### Computed band gap and mean nearest-neighbour distance for films that contain tin

Calculated values of band gap and mean nearest-neighbour distance are given below for 8 films that contain tin. All calculations were performed with PBE in Quantum ESPRESSO.

```json
[
  {"crystal": "SnP(001)", "crystal structure": "rock salt", "film": "11.2 Å", "band gap (eV)": 0.000, "mean nearest-neighbour distance (Å)": 2.712},
  {"crystal": "Ca2Sn(001)", "crystal structure": "Pnma", "film": "4.8 Å", "band gap (eV)": 0.000, "mean nearest-neighbour distance (Å)": 3.117},
  {"crystal": "Sn2Bi3(11-20)", "crystal structure": "–", "film": "12 Å, Sn at the surface", "band gap (eV)": 0.000, "mean nearest-neighbour distance (Å)": 3.027},
  {"crystal": "In4Sn(010)", "crystal structure": "C2/m", "film": "5.3 Å", "band gap (eV)": 0.000, "mean nearest-neighbour distance (Å)": 3.100},
  {"crystal": "SnTe(001)", "crystal structure": "rock salt", "film": "16.0 Å", "band gap (eV)": 0.318, "mean nearest-neighbour distance (Å)": 3.067},
  {"crystal": "SnS(110)", "crystal structure": "Pnma", "film": "3.8 Å", "band gap (eV)": 1.035, "mean nearest-neighbour distance (Å)": 2.592},
  {"crystal": "SnO2(100)", "crystal structure": "rutile", "film": "7.3 Å", "band gap (eV)": 1.542, "mean nearest-neighbour distance (Å)": 2.048},
  {"crystal": "SnF2(001)", "crystal structure": "P4_12_12", "film": "10.6 Å", "band gap (eV)": 3.260, "mean nearest-neighbour distance (Å)": 2.116}
]
```

Where the mean nearest-neighbour distance is larger, the band gap is usually smaller. One exception is given by SnTe(001) and SnP(001), with values of mean nearest-neighbour distance of 3.067 Å and 2.712 Å and values of band gap of 0.318 eV and 0.000 eV. Here the crystal with the larger mean nearest-neighbour distance, SnTe(001), has the larger band gap.